# Density, volume per atom and minimum direct gap of crystals that contain cadmium

For 11 crystals that contain cadmium, the density, volume per atom and minimum direct gap were calculated with OFR2. The calculations were run in VASP 6.6.1, and the results are collected in the table. The mean atomic mass column is obtained from the formula alone, not from the calculations.

```
crystal              mean atomic mass (u)  density (g/cm³)  volume per atom (Å³)  minimum direct gap (eV)
MgCd2HgSe4 (I-42m)                   95.7             5.72                 27.77                      0.9
CdSe (zinc blende)                   95.7             5.63                 28.20                      0.7
CdSe (wurtzite)                      95.7             5.62                 28.26                      0.8
CdSe (P4_2/mnm)                      95.7             5.35                 29.72                      0.9
CdCN2 (R-3m)                         38.1             4.81                 13.17                      2.3
CdS (wurtzite)                       72.2             4.81                 24.96                      1.3
CdS (P6_3mc)                         72.2             4.79                 25.04                      1.2
InCdPS (R3m)                         72.6             4.77                 25.24                      0.8
Mg2Zn2CdSe5 (I-4m2)                  68.7             4.60                 24.79                      1.7
AlCdPS (R3m)                         50.6             3.78                 22.23                      2.0
ScCdPS (R3m)                         55.1             3.63                 25.17                      2.2
```

The largest minimum direct gap in the table is found for CdCN2 (2.3 eV), the smallest for CdSe (zinc blende) (0.7 eV). Crystals with a higher mean atomic mass tend to have a smaller minimum direct gap.

An exception is found for MgCd2HgSe4 and InCdPS: the mean atomic mass of MgCd2HgSe4 is higher (95.7 u against 72.6 u), yet its minimum direct gap is larger (0.9 eV against 0.8 eV). Averaged over the 5 crystals that contain selenium, the minimum direct gap is 1.0 eV. For the remaining crystals, the average is 1.6 eV.